Maximum shift of a host atom and outward shift of the neighbours across point defects in crystals that contain sulfur

Listed are 8 point defects in crystals that contain sulfur with their maximum shift of a host atom and outward shift of the neighbours, as calculated with PBE+D3(BJ) in GPAW.

```
crystal	crystal structure	defect	max. shift of a host atom (Å)	mean outward shift of neighbours (Å)
Ga8Se7S	P1	Ga vacancy (site 3 of 8), cell of 31 atoms	1.3	-0.262
Ga4TeSeS2	P3m1	Ga vacancy (site 3 of 4), cell of 31 atoms	0.7	0.042
Al2SeS	P-6m2	Al-on-Se antisite, cell of 32 atoms	0.4	0.337
HfSnSe2S2	P3m1	Sn-on-Hf antisite, cell of 24 atoms	0.1	0.044
ZrHfSe3S	P3m1	Hf vacancy, cell of 23 atoms	0.1	-0.055
TaWSe2S2	P-6m2	S vacancy, cell of 23 atoms	0.0	-0.025
TaWS4	P-6m2	W-on-Ta antisite, cell of 24 atoms	0.0	-0.030
TaMoSe2S2	P-6m2	Mo-on-Ta antisite, cell of 24 atoms	0.0	-0.030
```

The Al-on-Se antisite in Al2SeS has the largest outward shift of the neighbours in the table, 0.337 Å. The smallest outward shift of the neighbours, -0.262 Å, belongs to the Ga vacancy in Ga8Se7S. The outward shift of the neighbours varies without clear regard to the maximum shift of a host atom.